### Calculated work function and mean nearest-neighbour distance across films with (11-20) faces that contain iridium

We run VASP with PBEsol on 8 films with (11-20) faces that contain iridium and report their calculated work function and mean nearest-neighbour distance in the table.

```
crystal            crystal structure   film  work function (eV)  mean nearest-neighbour distance (Å)
Al3Ir(11-20)                    R-3m  5.8 Å               4.433                                2.554
CuIr(11-20)                     R-3m  6.7 Å               4.811                                2.540
IrRu(11-20)                  WC type  5.4 Å               4.815                                2.555
IrRuSi4(11-20)                  R-3m  5.7 Å               4.840                                2.403
NiPd2IrSi2(11-20)               P3m1  5.9 Å               4.893                                2.347
CoIrSi4(11-20)                  R-3m  5.8 Å               4.901                                2.292
PdIr(11-20)                     R-3m  5.4 Å               5.173                                2.554
PtIr(11-20)                     R-3m  9.6 Å               5.240                                2.646
```

In this table, the work function and the mean nearest-neighbour distance show no clear relation. Of all entries, PtIr(11-20) has the largest work function, at 5.240 eV, and Al3Ir(11-20) has the smallest, at 4.433 eV.